# Elastic constant C44, mean nearest-neighbour distance, elastic constant C12 and elastic constant C11 of crystals that contain zirconium: calculated values

The table lists the elastic constant C44, mean nearest-neighbour distance, elastic constant C12 and elastic constant C11 of 9 crystals that contain zirconium, which I calculated with PBEsol in VASP.

| crystal | structure | C44 (GPa) | mean nearest-neighbour distance (Å) | C12 (GPa) | C11 (GPa) |
|---|---|---|---|---|---|
| ZrS | rock salt | 30 | 2.5841 | 46 | 355.12 |
| ZrAl2 | cubic Laves | 95 | 2.7922 | 51 | 256.85 |
| ZrTaAl2 | P4/mmm | 114 | 2.8721 | 63 | 251.61 |
| ZrSiSe | P4/nmm | 89 | 2.6761 | 72 | 237.30 |
| SrZrN2 | R-3m | 108 | 2.3531 | 83 | 324.99 |
| ZrAl | P4/mmm | 102 | 2.9687 | 83 | 168.80 |
| Ba2ZrHfO6 | Fm-3m | 92 | 2.2485 | 85 | 334.93 |
| MgZrB2O6 | R-3 | 67 | 1.5292 | 102 | 306.12 |
| Sr2ZrSnO6 | P4/mmm | 78 | 2.2115 | 126 | 283.37 |

At the top of the range in mean nearest-neighbour distance is ZrAl with 2.9687 Å, at the bottom MgZrB2O6 with 1.5292 Å. Crystals with a larger mean nearest-neighbour distance mostly have a lower elastic constant C12. This does not hold for ZrAl and ZrS. With 2.9687 Å against 2.5841 Å, ZrAl has the larger mean nearest-neighbour distance, yet its elastic constant C12 is higher: 83 GPa against 46 GPa.